### Computed formation energy and mean nearest-neighbour distance of selected crystals of space group P-3m1

Calculations with LDA in CP2K 2026.2 provided the formation energy and mean nearest-neighbour distance of the 14 crystals of space group P-3m1 in the table.

```
crystal    formation energy (eV/atom)  mean nearest-neighbour distance (Å)
Al2SiPbO6                     -2.3318                                1.842
YScAl2O6                      -3.6022                                1.899
AlGaAg2O4                     -1.8421                                1.976
Al2Ge2O5                      -1.9984                                2.035
Cs2ZrF6                       -3.6432                                2.216
Ge2Sb2O5                      -0.8562                                2.265
YSc2N3                        -2.2797                                2.266
BSbAs2                         0.2749                                2.291
Zr4SeC2S                      -1.4759                                2.395
Ge2Sn                          0.0491                                2.472
Al2Ge2S5                      -0.7886                                2.476
Al2Ge2Se5                     -0.5352                                2.611
YCd2Si2                       -0.2019                                2.668
GeSb4Te7                      -0.1123                                2.995
```

Among the listed crystals, the mean nearest-neighbour distance is largest for GeSb4Te7 (2.995 Å) and smallest for Al2SiPbO6 (1.842 Å). A higher formation energy is mostly accompanied by a larger mean nearest-neighbour distance in this table. An exception is BSbAs2: its formation energy is higher than that of Al2Ge2Se5 (0.2749 eV/atom against -0.5352 eV/atom), yet its mean nearest-neighbour distance is smaller (2.291 Å against 2.611 Å). Descending the group in the series Al2Ge2O5 2.035 Å, Al2Ge2S5 2.476 Å, Al2Ge2Se5 2.611 Å raises the mean nearest-neighbour distance at every step.